# Table of effective hole mass, formation energy and band gap for crystals of space group R3m

For 12 crystals of space group R3m the calculated effective hole mass, formation energy and band gap are given below. The calculations used PBE+D3(BJ) and were run in Quantum ESPRESSO.

\begin{tabular}{lrrr}
\hline
crystal & hole mass (mₑ) & formation energy (eV/atom) & band gap (eV) \\
\hline
LuTlAsCl & 0.83 & -1.195 & 1.77 \\
LiAsNF & 1.46 & -1.131 & 1.45 \\
LiBiNF & 1.36 & -1.017 & 1.45 \\
LiSbNF & 1.65 & -1.103 & 1.38 \\
MgZnBrN & 0.66 & -0.701 & 1.20 \\
LiPNF & 1.58 & -1.226 & 1.14 \\
ZnPbSe2 & 0.39 & -0.364 & 0.63 \\
Al2SbAs & 0.20 & -0.214 & 0.51 \\
Bi2Sb2Te2Se3S & 0.15 & -0.253 & 0.45 \\
Ga2In2Se3S & 0.16 & -0.516 & 0.39 \\
Mg2SbI & 0.29 & -0.499 & 0.37 \\
Sb3AsTe5S & 0.14 & -0.114 & 0.31 \\
\hline
\end{tabular}

The effective hole mass is largest for LiSbNF, with 1.65 mₑ, and smallest for Sb3AsTe5S, with 0.14 mₑ. On the whole, the formation energy falls as the effective hole mass rises: where the effective hole mass is larger, the formation energy is mostly lower.

LiSbNF and LuTlAsCl go against this tendency. LiSbNF has the larger effective hole mass (1.65 mₑ against 0.83 mₑ), yet its formation energy is higher (-1.103 eV/atom against -1.195 eV/atom). A further exception is ZnPbSe2 compared with Ga2In2Se3S. Although ZnPbSe2 has a larger effective hole mass (0.39 mₑ versus 0.16 mₑ), its formation energy of -0.364 eV/atom is higher than the -0.516 eV/atom found for Ga2In2Se3S. Averaged over the 4 crystals that contain fluorine, the effective hole mass is 1.51 mₑ. For the rest it is 0.35 mₑ. The series LiPNF 1.58 mₑ, LiAsNF 1.46 mₑ, LiSbNF 1.65 mₑ, LiBiNF 1.36 mₑ shows no steady trend in the effective hole mass down the group.

As is usual for PBE+D3(BJ), the calculated band gaps are likely to be smaller than measured ones.